**The maximum zone-centre phonon frequency without LO shift, elastic constant C13 and formation energy of crystals that contain platinum**

We look at 10 crystals that contain platinum in this table. The columns hold the maximum zone-centre phonon frequency without LO shift, elastic constant C13 and formation energy. Every value was calculated with SevenNet using SevenNet-0.

| crystal | max. phonon at Γ, no LO shift (cm⁻¹) | C13 (GPa) | formation energy (eV/atom) |
|---|---|---|---|
| AgPt2Ru (P3m1) | 204 | 147.40 | 0.2037 |
| MgPd2Pt5 (I4/mmm) | 229 | 167.58 | -0.2986 |
| BeNiPt2 (P4/mmm) | 312 | 229.06 | -0.4164 |
| AlCuPt (P3m1) | 410 | 109.72 | -0.4272 |
| Zn2PdPt (P4/mmm) | 178 | 128.88 | -0.5552 |
| Al2NiCuPt (P3m1) | 330 | 94.03 | -0.5753 |
| NaAlPt3 (P6/mmm) | 386 | 82.49 | -0.6249 |
| LuPtBi (P4_2/mmc) | 134 | 80.81 | -0.8306 |
| Ti3Pt3Si2Ge (P-6) | 366 | 143.46 | -0.9298 |
| Li2Pt4BiAsO8 (P4mm) | 577 | 56.03 | -0.9771 |

In this set, AgPt2Ru has the highest formation energy: 0.2037 eV/atom. Li2Pt4BiAsO8 lies at the other end, with -0.9771 eV/atom. There is a trend here. As the formation energy goes up, the elastic constant C13 tends to go up too. Expect some exceptions. Here is a case that breaks the rule. Al2NiCuPt has a formation energy of -0.5753 eV/atom, Ti3Pt3Si2Ge one of -0.9298 eV/atom. So the formation energy is higher for Al2NiCuPt. Its elastic constant C13 is 94.03 GPa, though, and that is lower than 143.46 GPa for Ti3Pt3Si2Ge.